Crystals of space group I4/mmm, calculated basal-plane product of resistivity and mean free path, density, basal-plane Drude plasma energy and volume per atom

Listed: 8 crystals of space group I4/mmm, with their basal-plane product of resistivity and mean free path, density, basal-plane Drude plasma energy and volume per atom from PBEsol calculations in GPAW.

| crystal | basal-plane product of resistivity and mean free path (×10⁻¹⁶ Ω m²) | density (g/cm³) | basal-plane Drude plasma energy (eV) | volume per atom (Å³) |
|---|---|---|---|---|
| Ta2W | 5.3 | 17.8 | 7.78 | 16.95 |
| NbW2 | 8.7 | 15.7 | 7.33 | 16.20 |
| CuPd3 | 6.7 | 11.4 | 5.40 | 13.90 |
| LaCu2Si2 | 16.2 | 6.4 | 4.91 | 16.68 |
| TiGa3 | 13.9 | 7.0 | 4.83 | 15.35 |
| V2In | 8.7 | 7.7 | 4.73 | 15.57 |
| LaRu2Si2 | 23.4 | 7.6 | 3.44 | 17.41 |
| LaIr2Si2 | 21.6 | 11.1 | 3.35 | 17.28 |

In most cases, the crystal with the larger basal-plane product of resistivity and mean free path has the lower density. This does not hold for LaRu2Si2 and LaCu2Si2. The basal-plane product of resistivity and mean free path of LaRu2Si2, 23.4 ×10⁻¹⁶ Ω m², exceeds the 16.2 ×10⁻¹⁶ Ω m² of LaCu2Si2, but the density of LaRu2Si2 is higher: 7.6 g/cm³ against 6.4 g/cm³.